**Data brief: mean nearest-neighbour distance, net spin moment per atom and density of crystals that contain cobalt**

For 12 crystals that contain cobalt, the mean nearest-neighbour distance, net spin moment per atom and density were calculated with PBE using VASP 6.6.1. The results are tabulated below.

```json
[
  {"crystal": "Al2CoNi", "structure": "Pm", "mean nearest-neighbour distance (Å)": 2.478, "net moment per atom (μB)": 0.1, "density (g/cm³)": 6.0},
  {"crystal": "Fe5Co3", "structure": "Cmmm", "mean nearest-neighbour distance (Å)": 2.457, "net moment per atom (μB)": 2.3, "density (g/cm³)": 8.2},
  {"crystal": "Co3Ni2Pd", "structure": "P3m1", "mean nearest-neighbour distance (Å)": 2.478, "net moment per atom (μB)": 1.1, "density (g/cm³)": 9.4},
  {"crystal": "Co3Ni4Cu3", "structure": "P4mm", "mean nearest-neighbour distance (Å)": 2.479, "net moment per atom (μB)": 0.7, "density (g/cm³)": 8.9},
  {"crystal": "Fe3Co7", "structure": "P3m1", "mean nearest-neighbour distance (Å)": 2.474, "net moment per atom (μB)": 1.8, "density (g/cm³)": 8.7},
  {"crystal": "Na2FeCoO4", "structure": "P-3m1", "mean nearest-neighbour distance (Å)": 2.101, "net moment per atom (μB)": 0.6, "density (g/cm³)": 4.5},
  {"crystal": "Co5NiP3", "structure": "Amm2", "mean nearest-neighbour distance (Å)": 2.205, "net moment per atom (μB)": 0.2, "density (g/cm³)": 7.7},
  {"crystal": "Li2Co3NiO8", "structure": "R3m", "mean nearest-neighbour distance (Å)": 1.877, "net moment per atom (μB)": 0.1, "density (g/cm³)": 4.8},
  {"crystal": "CoAg3", "structure": "R-3m", "mean nearest-neighbour distance (Å)": 2.764, "net moment per atom (μB)": 0.4, "density (g/cm³)": 9.8},
  {"crystal": "MnFeCo2Ni2Pt2", "structure": "P4/mmm", "mean nearest-neighbour distance (Å)": 2.522, "net moment per atom (μB)": 1.4, "density (g/cm³)": 12.2},
  {"crystal": "FeCoB2", "structure": "P2_1/m", "mean nearest-neighbour distance (Å)": 1.959, "net moment per atom (μB)": 0.3, "density (g/cm³)": 7.2},
  {"crystal": "TiCo2SnO6", "structure": "R3", "mean nearest-neighbour distance (Å)": 1.983, "net moment per atom (μB)": 0.6, "density (g/cm³)": 5.7}
]
```

Crystals with a higher density mostly had a larger mean nearest-neighbour distance as well. Fe5Co3 and Al2CoNi went against this tendency. Fe5Co3 had the higher density (8.2 g/cm³ against 6.0 g/cm³), yet its mean nearest-neighbour distance (2.457 Å) was smaller than that of Al2CoNi (2.478 Å). MnFeCo2Ni2Pt2 had the highest density, at 12.2 g/cm³, and Na2FeCoO4 the lowest, at 4.5 g/cm³.

Volumes from PBE tend to be somewhat larger than measured ones, which makes the computed densities slightly low.